## Crystals that contain tantalum: elastic constant C33, maximum zone-centre phonon frequency without LO shift and bulk modulus

This screening covers 16 crystals that contain tantalum. For each crystal, the elastic constant C33, maximum zone-centre phonon frequency without LO shift and bulk modulus were computed at the PET-OMat-S level using UPET.

| crystal | C33 (GPa) | max. phonon at Γ, no LO shift (cm⁻¹) | bulk modulus (GPa) |
|---|---|---|---|
| TaSi4C5 (R3m) | 464.7 | 843.7 | 200.89 |
| ZrTaNbVC4 (R3m) | 449.0 | 660.8 | 263.93 |
| ZrTa2Nb2WN6 (P-6) | 570.0 | 650.3 | 280.12 |
| TaSnPbC (P3m1) | 78.8 | 636.3 | 61.39 |
| TaCoNiSi2 (I-4m2) | 318.9 | 541.0 | 199.39 |
| Ta2NbN3 (P6_3/mmc) | 676.4 | 540.9 | 317.41 |
| TaN (WC type) | 771.0 | 528.9 | 340.74 |
| TaNbN (P3m1) | 400.3 | 520.9 | 234.94 |
| Ta2Nb2WP5 (R-3m) | 198.0 | 374.8 | 163.34 |
| TaCo6W (P-6m2) | 446.3 | 289.1 | 242.55 |
| TaVIr2 (P4/mmm) | 424.2 | 276.6 | 261.39 |
| Ti2TaRu4W (P4/mmm) | 301.1 | 261.7 | 232.47 |
| ScTaGe2Te2 (P4mm) | 118.2 | 244.0 | 83.66 |
| Ta5Mo3 (R32) | 278.1 | 243.4 | 210.69 |
| Ta2CoCuSn2 (P3m1) | 140.8 | 223.1 | 130.96 |
| Ta2CuRu (P4/mmm) | 232.7 | 171.4 | 216.37 |

There is a tendency for elastic constant C33 and bulk modulus to move in the same direction. Crystals with a higher elastic constant C33 mostly show a higher bulk modulus. Compare TaSi4C5 with TaNbN. The elastic constant C33 is 464.7 GPa for TaSi4C5 and 400.3 GPa for TaNbN. The bulk modulus, however, is 200.89 GPa for TaSi4C5 and 234.94 GPa for TaNbN, so that of TaSi4C5 is lower. TaCoNiSi2 and Ta2CuRu likewise depart from the tendency. Of the two, TaCoNiSi2 has the higher elastic constant C33 (318.9 GPa against 232.7 GPa). Its bulk modulus (199.39 GPa) is still lower than that of Ta2CuRu (216.37 GPa).